The table lists the mean nearest-neighbour distance and Fermi velocity of 8 crystals of space group Pmmm, calculated with PBE in CP2K 2026.2.

```
crystal	mean nearest-neighbour distance (Å)	mean Fermi velocity (×10⁵ m/s)
TaNbMo2	2.776	6.671
TaNbW2	2.795	6.585
ZrMoSiGe	2.688	5.361
VMoSi2	2.518	4.860
TiMoSi2	2.569	4.778
TiTaMo2	2.722	4.631
ZrTiSi2	2.717	4.469
TiTaAl2	2.826	4.148
```

Between Fermi velocity and mean nearest-neighbour distance, the values in the table reveal no clear connection. With 2.826 Å, TiTaAl2 has the largest mean nearest-neighbour distance of all, while the mean nearest-neighbour distance of VMoSi2, 2.518 Å, is the smallest in the table.